## Minimum optical phonon frequency and lattice parameter a of crystals of space group P-4m2 that contain ruthenium

For 7 crystals of space group P-4m2 that contain ruthenium, the minimum optical phonon frequency and lattice parameter a were obtained from MACE-MPA-0 calculations in MACE and are collected in the following table.

| crystal | min. optical phonon at Γ (cm⁻¹) | a (Å) |
|---|---|---|
| Sc2Ni3Ru3C2 | −41.0 | 3.988 |
| NiPd2RuGe2 | 73.1 | 3.719 |
| TiCo3Ru3Mo | 119.6 | 3.772 |
| Al2CuPtRu2 | −104.8 | 4.322 |
| Mn3In2Ru3C2 | 72.1 | 4.049 |
| TiNb3Ru8 | −72.7 | 5.083 |
| Al2Ni2CuRu | −60.9 | 4.198 |

On the whole, crystals with a larger lattice parameter a are found to have a lower minimum optical phonon frequency. This tendency does not hold for TiCo3Ru3Mo and NiPd2RuGe2. Although TiCo3Ru3Mo has the larger lattice parameter a of the two (3.772 Å against 3.719 Å), its minimum optical phonon frequency, 119.6 cm⁻¹, is higher than that of NiPd2RuGe2, 73.1 cm⁻¹. The lattice parameter a ranges from 3.719 Å for NiPd2RuGe2 to 5.083 Å for TiNb3Ru8.

The phonon frequencies are given in the table, with imaginary frequencies shown as negative values. The appearance of an imaginary frequency indicates that the structure is not stable in this form.